# Crystals of three elements compared by mean nearest-neighbour distance, Poisson's ratio and band gap

The table lists the mean nearest-neighbour distance, Poisson's ratio and band gap of 9 crystals of three elements, calculated with PBEsol in ABINIT.

\begin{tabular}{lrrrr}
\hline
crystal & structure & mean nearest-neighbour distance (Å) & Poisson's ratio & band gap (eV) \\
\hline
Ga2AsP & P-4m2 & 2.39 & 0.2405 & 1.03 \\
K2AuSb & Cmcm & 3.09 & 0.2986 & 0.91 \\
Ga2SbP & P-4m2 & 2.46 & 0.2475 & 0.26 \\
Zr2TiOs3 & P-3m1 & 2.73 & 0.2957 & 0.00 \\
TaNbW2 & F-43m & 2.78 & 0.3523 & 0.00 \\
Lu3TiN4 & Pm-3m & 2.29 & 0.1780 & 0.00 \\
Ti4C3N & Pm-3m & 2.14 & 0.2006 & 0.00 \\
Ba3MgO & Pm-3m & 2.99 & 0.3021 & 0.00 \\
YPtBi & half-Heusler & 2.88 & 0.2999 & 0.00 \\
\hline
\end{tabular}

As a tendency, the mean nearest-neighbour distance is larger where the Poisson's ratio is higher. TaNbW2 and K2AuSb go against it. Although the Poisson's ratio of TaNbW2 (0.3523) is higher than that of K2AuSb (0.2986), its mean nearest-neighbour distance (2.78 Å) is smaller than the 3.09 Å of K2AuSb.